## Mean nearest-neighbour distance, density and maximum atomic spin moment of crystals of space group P2/m

The table below lists the mean nearest-neighbour distance, density and maximum atomic spin moment of 7 crystals of space group P2/m. All values were calculated with r2SCAN in the unnamed code.

```
crystal,mean nearest-neighbour distance (Å),density (g/cm³),max. spin moment of an atom (μB)
Mn3Co2Ni7,2.4973,8.5,3.5
SrEuO2,2.5386,6.8,6.7
NbMo3O8,1.9989,6.1,1.3
Fe3Co2Ni7,2.4668,8.9,3.1
Ti3TaO8,1.9496,5.8,0.3
MnRhP4,2.2629,5.7,0.6
HfTiMo2O8,2.0011,6.6,1.0
```

Where the density is higher, the maximum atomic spin moment is mostly larger too. The tendency does not hold for Fe3Co2Ni7 and SrEuO2: Fe3Co2Ni7 has the higher density, 8.9 g/cm³ against 6.8 g/cm³, but a smaller maximum atomic spin moment, 3.1 μB against 6.7 μB. The mean density is 6.3 g/cm³ for the 4 crystals that contain oxygen. It is 7.7 g/cm³ for all other crystals in the table.